**Computed minimum direct gap and bulk modulus of selected crystals that contain oxygen**

For 19 crystals that contain oxygen, the minimum direct gap and bulk modulus were calculated with PBE, using the unnamed code, and are summarised in the table. It should be kept in mind that some of these crystals are known only from calculations. Whether all of them can be made is not shown here.

```
crystal            structure  minimum direct gap (eV)  bulk modulus (GPa)
MnCO3                   R-3c                     2.46                  97
ZrTiPb2O6              Fm-3m                     2.52                 165
SrZrO3      cubic perovskite                     3.64                 153
LiLaZrTiO6              P2/m                     2.31                 155
Zr2N2O                I4/mmm                     1.92                 148
Zr3GeO8                 C222                     3.62                 169
Y2O3                    R-3c                     4.62                 138
Sr2HfPbO6              Fm-3m                     2.32                 134
Hf2N2O                  Imm2                     3.12                  72
Al2O3                   C2/m                     4.73                 184
HfSiGe2O8               Pmmm                     1.37                 209
Ti3GeO8                 P2/m                     1.60                 206
SrCaGe2O6             P4/mmm                     1.04                 161
Ti2ZnGeO6                 R3                     1.99                 133
Sr4Hf3O10             I4/mmm                     3.88                 140
Li2TaVO6                 R-3                     1.56                 149
SiGe2SnO8               Pmmm                     1.27                 205
Ti2GeO6                   C2                     3.77                  12
MgZn3Cd2O6              P31m                     0.69                 111
```

The bulk modulus is highest for HfSiGe2O8, with 209 GPa, and lowest for Ti2GeO6, with 12 GPa. Within this set, the minimum direct gap cannot be inferred from the bulk modulus, as no clear relation between them is seen.